Sheets that contain tellurium and their mean nearest-neighbour distance and layer spacing

Table entries give the mean nearest-neighbour distance and layer spacing for 10 sheets that contain tellurium. These values come from LDA calculations carried out in SIESTA 5.4.2.

```
crystal                    form  mean nearest-neighbour distance (Å)  layer spacing (Å)
BiSbTe3                2 layers                               3.0510              10.07
GeBiSbTe4              2 layers                               2.9852              13.61
GeSb2Te4               2 layers                               2.9625              13.53
Sb2TeSe2               3 layers                               2.9158               9.51
ScBiTeSe2  parallel, Te over Se                               2.8131              10.37
ScSbTeSe2              3 layers                               2.7887               9.57
InTe       parallel, Te over Te                               2.7826               9.55
VTe2                   2 layers                               2.6756               6.70
Pt2TeSe3               2 layers                               2.5602               9.94
GaTe                   4 layers                               2.5344               8.30
```

The mean nearest-neighbour distance and the layer spacing tend to increase together. The tendency does not hold for Sb2TeSe2 and Pt2TeSe3: Sb2TeSe2 has the larger mean nearest-neighbour distance, 2.9158 Å against 2.5602 Å, but a smaller layer spacing, 9.51 Å against 9.94 Å. The mean nearest-neighbour distance ranges from 2.5344 Å for GaTe to 3.0510 Å for BiSbTe3.